This table holds calculated band gaps for 6 crystals that contain tungsten. The calculations used LDA and were run in GPAW. The geometries used here come from a prior rev-vdW-DF2 relaxation. The atomic mass column is taken from the formula. It was not calculated.

| crystal | structure | mean atomic mass (u) | band gap (eV) |
|---|---|---|---|
| NbWMo2S8 | Pmm2 | 60.4 | 0.00 |
| NbWTe2Se2 | P-6m2 | 115.0 | 0.00 |
| WMo3Te7S | P3m1 | 116.4 | 0.00 |
| W4Te7Se | P3m1 | 142.3 | 0.61 |
| WTeSe | P6_3mc | 130.1 | 0.77 |
| WMo3Se8 | Pmm2 | 92.0 | 0.81 |

No clear link between the mean atomic mass and the band gap is seen here. Calculated with LDA, band gaps tend to come out smaller than measured. These calculations do not tell us whether each crystal can be made. Some of them exist only on paper.